### Debye temperature and lattice parameter a computed for a set of crystals of the CsCl type

The table below lists the Debye temperature and lattice parameter a of 7 crystals of the CsCl type, all calculated with r2SCAN in GPAW.

\begin{tabular}{lrr}
\hline
crystal & elastic Debye temperature (K) & a (Å) \\
\hline
FeCo & 552 & 2.84 \\
HfZn & 277 & 3.28 \\
LaZn & 226 & 3.75 \\
LaTe & 209 & 3.94 \\
BaHg & 137 & 4.18 \\
SnTe & 122 & 3.87 \\
CsAu & 105 & 4.28 \\
\hline
\end{tabular}

No crystal in the table has a Debye temperature above that of FeCo (552 K) or below that of CsAu (105 K). The Debye temperature and the lattice parameter a mostly move in opposite directions here, with a few crystals out of step. Take LaTe (Debye temperature 209 K, lattice parameter a 3.94 Å) and SnTe (Debye temperature 122 K, lattice parameter a 3.87 Å). The first has the higher Debye temperature, but its lattice parameter a is larger, which goes against the trend.